The mean nearest-neighbour distance and density in the following table are calculated values. They were obtained with r2SCAN in VASP for 12 crystals that contain silicon. Keep in mind that the mean atomic mass is given by the formula. It is not an output of the calculations.

```json
[
  {"crystal": "Si9Sn", "structure": "R3m", "mean atomic mass (u)": 37.15, "mean nearest-neighbour distance (Å)": 2.370, "density (g/cm³)": 2.88},
  {"crystal": "Si3Ge2C", "structure": "Cmc2_1", "mean atomic mass (u)": 40.25, "mean nearest-neighbour distance (Å)": 2.074, "density (g/cm³)": 3.99},
  {"crystal": "Co3Ni2Si10", "structure": "I4/mmm", "mean atomic mass (u)": 38.34, "mean nearest-neighbour distance (Å)": 2.295, "density (g/cm³)": 5.05},
  {"crystal": "NiSi", "structure": "Pnma", "mean atomic mass (u)": 43.39, "mean nearest-neighbour distance (Å)": 2.264, "density (g/cm³)": 6.06},
  {"crystal": "SiGe2PbO8", "structure": "Cmmm", "mean atomic mass (u)": 42.38, "mean nearest-neighbour distance (Å)": 1.872, "density (g/cm³)": 6.99},
  {"crystal": "Ti4Ta2WMoSi8", "structure": "Amm2", "mean atomic mass (u)": 66.11, "mean nearest-neighbour distance (Å)": 2.612, "density (g/cm³)": 7.35},
  {"crystal": "NiRuSi2", "structure": "P2_1", "mean atomic mass (u)": 53.98, "mean nearest-neighbour distance (Å)": 2.364, "density (g/cm³)": 7.46},
  {"crystal": "Si3Bi5", "structure": "Pm-3m", "mean atomic mass (u)": 141.14, "mean nearest-neighbour distance (Å)": 3.030, "density (g/cm³)": 8.43},
  {"crystal": "SiGePb4", "structure": "P4/mmm", "mean atomic mass (u)": 154.92, "mean nearest-neighbour distance (Å)": 3.068, "density (g/cm³)": 8.56},
  {"crystal": "NiRu5Si3Ge3", "structure": "Imm2", "mean atomic mass (u)": 72.18, "mean nearest-neighbour distance (Å)": 2.534, "density (g/cm³)": 9.29},
  {"crystal": "PdPtSiGe", "structure": "Pm", "mean atomic mass (u)": 100.55, "mean nearest-neighbour distance (Å)": 2.447, "density (g/cm³)": 10.67},
  {"crystal": "NiIrSi", "structure": "P-62m", "mean atomic mass (u)": 93.00, "mean nearest-neighbour distance (Å)": 2.306, "density (g/cm³)": 12.70}
]
```

If you compare the mean atomic mass and the mean nearest-neighbour distance column, you will see that a higher mean atomic mass mostly goes with a larger mean nearest-neighbour distance. Not every pair fits. Take NiSi (mean atomic mass 43.39 u, mean nearest-neighbour distance 2.264 Å) and Si9Sn (mean atomic mass 37.15 u, mean nearest-neighbour distance 2.370 Å): NiSi has the higher mean atomic mass, yet its mean nearest-neighbour distance is smaller. The largest mean nearest-neighbour distance in the table belongs to SiGePb4 and the smallest mean nearest-neighbour distance to SiGe2PbO8.